We calculated the distance to the site's neighbours, change in volume per atom and density of states near the Fermi level of 9 point defects in crystals that contain yttrium. The method was PBEsol, and the program was Quantum ESPRESSO 7.5.

\begin{tabular}{lrrrrr}
\hline
crystal & crystal structure & defect & mean distance to neighbours (Å) & change in volume (\%) & DOS within 0.4 eV of the Fermi level (states/eV per atom) \\
\hline
LaY2 & P-6m2 & 25\% Ca & 3.657 & 3.197 & 1.676 \\
YCo2 & cubic Laves & 12.5\% Sr & 3.013 & 1.226 & 1.203 \\
YCu & CsCl type & 6.25\% La & 3.040 & 0.821 & 0.731 \\
YCo5 & P6/mmm & 10\% Ni & 2.396 & -0.049 & 1.366 \\
YSe & I4/mmm & Cl-doped, −2.4\% biaxial strain in the (001) plane, cell of 32 atoms & 2.830 & -0.254 & 0.493 \\
YSb & rock salt & Se-doped, cell of 32 atoms & 3.013 & -1.125 & 0.176 \\
YSc5N6 & P-3m1 & Ti-doped, cell of 36 atoms & 2.157 & -1.239 & 0.072 \\
YAlPd & P-62m & Co-doped, cell of 27 atoms & 2.789 & -1.274 & 0.685 \\
YB2 & P6/mmm & C-doped, cell of 24 atoms & 1.840 & -1.674 & 0.317 \\
\hline
\end{tabular}

The change in volume per atom is largest for LaY2 with 25% Ca (3.197 %) and smallest for C-doped YB2 (−1.674 %). The distance to the site's neighbours and the change in volume per atom tend to rise together. A larger distance to the site's neighbours usually comes with a larger change in volume per atom. YCo5 with 10% Ni and Se-doped YSb are a counterexample. With 3.013 Å against 2.396 Å, Se-doped YSb has the larger distance to the site's neighbours. But its change in volume per atom is smaller: −1.125 %, against −0.049 % for YCo5 with 10% Ni.